The table below lists the mean nearest-neighbour distance, maximum zone-centre phonon frequency without LO shift and minimum optical phonon frequency of 6 elemental crystals, all calculated with PBE+D3 in CP2K.

```
crystal  structure  mean nearest-neighbour distance (Å)  max. phonon at Γ, no LO shift (cm⁻¹)  min. optical phonon at Γ (cm⁻¹)
Au             hcp                               2.8711                                 148.7                               34
In            Cmce                               2.8926                                 151.1                               48
Te          P3_121                               2.9456                                 125.7                               79
Te          P3_221                               2.9446                                 126.1                               80
Sb            R-3m                               2.9495                                 146.6                              103
S           P3_121                               2.0878                                 471.8                              112
```

Looking down the mean nearest-neighbour distance column, the largest value belongs to Sb (2.9495 Å) and the smallest to S (2.0878 Å). If we order the crystals by maximum zone-centre phonon frequency without LO shift, the mean nearest-neighbour distance mostly falls along the list. Not every pair follows this. Although In has a higher maximum zone-centre phonon frequency without LO shift than Au (151.1 cm⁻¹ against 148.7 cm⁻¹), its mean nearest-neighbour distance is larger (2.8926 Å against 2.8711 Å).